Each row gives density and volume per atom for one of 12 crystals of space group Pc. The numbers were calculated with LDA, using VASP.

| crystal | density (g/cm³) | volume per atom (Å³) |
|---|---|---|
| SiGeO4 | 3.151 | 14.469 |
| Mg2SiGeN4 | 3.889 | 10.960 |
| ZrTiO4 | 5.300 | 10.605 |
| NaCuAgF4 | 5.352 | 11.986 |
| AlGa3Sb4 | 5.353 | 28.041 |
| Zn2SiGeN4 | 5.664 | 10.536 |
| SrCaZnWO6 | 6.717 | 11.691 |
| HfTiO4 | 7.711 | 10.421 |
| TaAlO4 | 7.894 | 9.533 |
| TaNbP2 | 9.099 | 15.320 |
| LuTaO4 | 10.089 | 11.519 |
| Os2P2IN | 10.436 | 15.469 |

AlGa3Sb4 has the largest volume per atom here (28.041 Å³). TaAlO4 has the smallest (9.533 Å³). Sorting by density does not bring any clear order into the volume per atom. Mean atomic mass divided by volume per atom gives the density. In u and Å³, this ratio still needs a factor of 1.6605. The result is then in g/cm³. Compare NaCuAgF4 and AlGa3Sb4. The density is almost equal (5.352 g/cm³ and 5.353 g/cm³). The volume per atom is clearly different (11.986 Å³ and 28.041 Å³).